# Table of density and volume per atom for crystals of three elements

We ran PET-OMat-S calculations in UPET for 8 crystals of three elements. The table shows the resulting density and volume per atom. Note the difference: the mean atomic mass is not computed. It is fixed by the formula.

```
crystal           density (g/cm³)  mean atomic mass (u)  volume per atom (Å³)
NbVN2 (P6_3/mmc)              7.2                 42.97                  9.87
YCr5Fe7 (Imm2)                7.6                 56.91                 12.43
Ca3SiSe (P3m1)                2.6                 45.46                 29.05
AlBP2 (Pmc2_1)                2.6                 24.93                 16.03
FeCoC4 (R-3m)                 5.7                 27.14                  7.85
MgBe2As2 (P-3m1)              4.0                 38.43                 16.12
YAlN2 (C2)                    4.2                 35.98                 14.13
TiCo2W (P4/mmm)              11.1                 87.39                 13.07
```

The volume per atom spans from 7.85 Å³ for FeCoC4 to 29.05 Å³ for Ca3SiSe. Crystals with a higher density tend to have a smaller volume per atom. Not all crystals follow it. TiCo2W has a higher density than FeCoC4, 11.1 g/cm³ versus 5.7 g/cm³. Its volume per atom, however, is larger: 13.07 Å³ versus 7.85 Å³. Why is TiCo2W denser than FeCoC4? Its atoms take more room, but they are heavier on average: 87.39 u against 27.14 u. Density is mean atomic mass divided by volume per atom. So the heavier atoms explain it.